### A data brief on crystals that contain nickel: maximum atomic spin moments

Listed here are 15 crystals that contain nickel together with their maximum atomic spin moments. The values come from PBE calculations run in FLEUR. Structural relaxation was done beforehand, with PBEsol. The column for mean atomic mass needs no calculation, since the formula determines it.

```
crystal	max. spin moment of an atom (μB)	mean atomic mass (u)
MnCoNi2Pd2Pt2 (Pmmm)	3.6	104.3
FeNi2Pt (Pmma)	3.0	92.1
Fe3Ni3Pt2 (Pmmm)	2.9	91.7
Fe2CoNi2Pt3 (Fmm2)	2.9	109.2
FeNi6Pt (P4/mmm)	2.8	75.4
Fe3Co4Ni5 (Pmm2)	2.8	58.1
Fe8Ni3Cu (P-3m1)	2.5	57.2
Fe2Ni (CdI2 type)	2.5	56.8
Fe2NiRu (P4/mmm)	2.3	67.9
La2CrNiO6 (R-3)	1.9	48.5
CoNiCu (P3m1)	1.6	60.4
Li3Ni3TeO8 (R-3m)	1.3	30.2
AlCo2Ni (C2/m)	1.3	50.9
Co5Ni2SiGe3 (P-6m2)	0.9	59.8
Co3Ni3N2 (P321)	0.6	47.6
```

- The maximum atomic spin moment ranges from 0.6 μB for Co3Ni3N2 to 3.6 μB for MnCoNi2Pd2Pt2.
- On the whole, the mean atomic mass and the maximum atomic spin moment rise together: a higher mean atomic mass mostly goes with a larger maximum atomic spin moment.
- For Co5Ni2SiGe3 and La2CrNiO6, the relation is reversed. The mean atomic mass of Co5Ni2SiGe3 is higher (59.8 u against 48.5 u), but its maximum atomic spin moment is smaller (0.9 μB against 1.9 μB).
- A further case is CoNiCu compared with Fe2Ni. Although CoNiCu has the higher mean atomic mass (60.4 u versus 56.8 u), its maximum atomic spin moment is smaller, at 1.6 μB versus 2.5 μB.
- A similar mean atomic mass does not mean a similar maximum atomic spin moment. For La2CrNiO6 and Co3Ni3N2, the mean atomic mass is 48.5 u and 47.6 u, while the maximum atomic spin moment is 1.9 μB and 0.6 μB.
- Taking only the 5 crystals that contain platinum, the maximum atomic spin moment averages 3.0 μB. The remaining crystals average 1.8 μB.